**Calculated ionisation energy and band gap of films with (110) faces**

Calculations with MS2 in VASP supply the ionisation energy and band gap of 9 films with (110) faces, and these values make up the table below. Before these calculations, the structures were relaxed with a different method, r2SCAN.

| crystal | crystal structure | film | ionisation energy (eV) | band gap (eV) |
|---|---|---|---|---|
| YAsO4(110) | I4_1/amd | 10.0 Å | 7.77 | 4.01 |
| Ta2O5(110) | C2/c | 9.1 Å | 6.71 | 3.21 |
| HgTe(110) | zinc blende | 9.2 Å | 5.01 | 0.78 |
| InAgSe2(110) | I-42d | 13.1 Å | 5.71 | 1.05 |
| InSb(110) | zinc blende | 6.9 Å | 4.71 | 0.24 |
| NbBiO4(110) | Cmc2_1 | 11.3 Å | 6.54 | 2.80 |
| MgO(110) | zinc blende | 11.4 Å | 5.56 | 3.14 |
| Pb2SeS(110) | P4/mmm | 6.0 Å | 4.53 | 1.68 |
| SnS2(110) | I-42d | 13.6 Å | 6.74 | 1.95 |

A larger band gap is generally accompanied by a higher ionisation energy in this table. Consider, as a counterexample, MgO(110) and SnS2(110). The band gap is 3.14 eV for MgO(110) and 1.95 eV for SnS2(110), whereas the ionisation energy is 5.56 eV and 6.74 eV, so the ionisation energy of MgO(110) is lower despite its larger band gap. The 4 crystals that contain oxygen have a mean ionisation energy of 6.64 eV, the others one of 5.34 eV. The ionisation energy ranges from 4.53 eV for Pb2SeS(110) to 7.77 eV for YAsO4(110).